Computed minimum direct gaps of crystals of two elements

Calculations with PBEsol in Elk 10.4.9 supplied the minimum direct gaps shown here for 10 crystals of two elements. All crystal structures had been relaxed with r2SCAN before these calculations. Only the formula is needed for the mean atomic mass, so it is not a result of the calculations.

\begin{tabular}{lrr}
\hline
crystal & minimum direct gap (eV) & mean atomic mass (u) \\
\hline
LiF (rock salt) & 9.230 & 12.97 \\
SnS2 (Fd-3m) & 1.208 & 60.94 \\
SiS2 (P3\_221) & 2.557 & 30.74 \\
LiBr (rock salt) & 4.872 & 43.42 \\
GaP (wurtzite) & 1.278 & 50.35 \\
CaO (rock salt) & 3.928 & 28.04 \\
InP (wurtzite) & 0.553 & 72.90 \\
LiCl (rock salt) & 6.291 & 21.20 \\
GaN (zinc blende) & 1.716 & 41.87 \\
SiC (zinc blende) & 4.458 & 20.05 \\
\hline
\end{tabular}

In general, a higher mean atomic mass goes with a smaller minimum direct gap in this table. For LiBr (mean atomic mass 43.42 u, minimum direct gap 4.872 eV) and SiS2 (mean atomic mass 30.74 u, minimum direct gap 2.557 eV), the tendency fails: the higher mean atomic mass belongs to LiBr, yet its minimum direct gap is larger.

Averaged over the 3 crystals that contain lithium, the minimum direct gap is 6.798 eV. For the rest, it is 2.243 eV. Along the series LiF 9.230 eV, LiCl 6.291 eV, LiBr 4.872 eV, only one element changes, moving down its group, and the minimum direct gap falls at each step. LiF has the largest minimum direct gap in the table, at 9.230 eV, and InP the smallest, at 0.553 eV.